**Crystals that contain phosphorus and their computed density, longitudinal speed of sound, estimated Vickers hardness and Debye temperature**

We calculated density, longitudinal speed of sound, estimated Vickers hardness and Debye temperature for 11 crystals that contain phosphorus. The method was SevenNet-0, and the program was SevenNet.

| crystal | structure | density (g/cm³) | longitudinal speed of sound (km/s) | estimated Vickers hardness (GPa) | elastic Debye temperature (K) |
|---|---|---|---|---|---|
| Al2In3AsP4 | Cm | 4.05 | 5.0 | 4 | 307.28 |
| In4Sb2AsP | Pm | 5.21 | 3.2 | 2 | 158.67 |
| Ga2AsP | P-4m2 | 4.60 | 4.8 | 4 | 301.39 |
| In3As2P | C222_1 | 5.13 | 3.8 | 3 | 214.11 |
| Ga6P5N | C222 | 4.21 | 5.2 | 5 | 332.20 |
| Al3AsP2 | P3m1 | 2.79 | 6.8 | 5 | 424.02 |
| Ga7Sb2P5 | R3m | 4.59 | 4.5 | 4 | 264.44 |
| Ga5AsP4 | I-4m2 | 4.26 | 5.0 | 4 | 311.79 |
| AlIn2AsP2 | P3m1 | 4.29 | 4.4 | 3 | 257.78 |
| In6As5P | Cm | 5.23 | 3.6 | 3 | 201.66 |
| Al3Ga2P4N | Cm | 3.21 | 6.5 | 5 | 416.93 |

For the density, Al3AsP2 marks the low end of the table and In6As5P the high end. Where the longitudinal speed of sound is higher, the density is usually lower. Ga2AsP and AlIn2AsP2 go against the tendency. The longitudinal speed of sound is higher for Ga2AsP, at 4.8 km/s against 4.4 km/s. Its density is still higher, at 4.60 g/cm³ against 4.29 g/cm³. Averaged over the 4 crystals that contain aluminium, the density is 3.58 g/cm³. The remaining crystals give 4.75 g/cm³.